## Computed gap between filled and empty levels and maximum atomic spin moment: point defects in crystals that contain oxygen

The table lists gap between filled and empty levels and maximum atomic spin moment for 11 point defects in crystals that contain oxygen, calculated with r2SCAN in VASP 6.6.1. Prior to these runs, each structure was relaxed with PBEsol.

| crystal | crystal structure | defect | gap between filled and empty levels (eV) | max. spin moment of an atom (μB) |
|---|---|---|---|---|
| YCuO2 | R-3m | 25% Cd | 0.347 | 0.161 |
| AlGaO3 | R32 | Pb-doped, cell of 40 atoms | 0.261 | 0.242 |
| Al3GaO6 | R3 | 16.7% Zr | 0.609 | 0.371 |
| GeSnO4 | Cmmm | P-doped, cell of 24 atoms | 0.404 | 0.430 |
| GeO2 | P4_2/mnm | P-doped, cell of 24 atoms | 0.714 | 0.436 |
| Hf3TiO8 | I-42m | Ta-doped, cell of 24 atoms | 0.000 | 0.442 |
| MgPbO3 | R3c | 12.5% Ag | 0.000 | 0.491 |
| LiAsO3 | R-3 | N-doped, cell of 40 atoms | 2.162 | 0.614 |
| Cd2Sb2O7 | Fd-3m | Sb vacancy, cell of 43 atoms | 0.000 | 0.762 |
| LaAuO2 | R-3m | 25% Ni | 0.000 | 0.898 |
| CuCrO2 | C2/m | Sc-doped, cell of 32 atoms | 1.862 | 2.818 |

Sorting by the maximum atomic spin moment gives no clear trend in the gap between filled and empty levels.